**Crystals that contain palladium and their calculated density of states near the Fermi level and mean nearest-neighbour distance**

I used CP2K 2026.2 with PBEsol to calculate the density of states near the Fermi level and mean nearest-neighbour distance of 10 crystals that contain palladium, and the table lists the results.

```
crystal   structure  DOS within 0.2 eV of the Fermi level (states/eV per atom)  mean nearest-neighbour distance (Å)
PdGe           Pnma                                                       0.24                               2.5051
PdSn           Pnma                                                       0.24                               2.6961
ZnHg2Pd        Pmm2                                                       0.33                               2.7776
PdGe           Pmma                                                       0.35                               2.5421
PdSe       P4_2/mmc                                                       0.38                               2.4522
Ca2MgPd2       Immm                                                       0.42                               2.8456
ZnPd      CsCl type                                                       0.43                               2.6187
LuPd2Sn     Heusler                                                       0.44                               2.8875
BaPd2AsP       P4mm                                                       0.46                               2.6415
SrPd2Si2     I4/mmm                                                       0.56                               2.6303
```

No clear trend links the densities of states near the Fermi level in the table to the mean nearest-neighbour distances. The mean nearest-neighbour distance is largest for LuPd2Sn and smallest for PdSe, with values of 2.8875 Å and 2.4522 Å.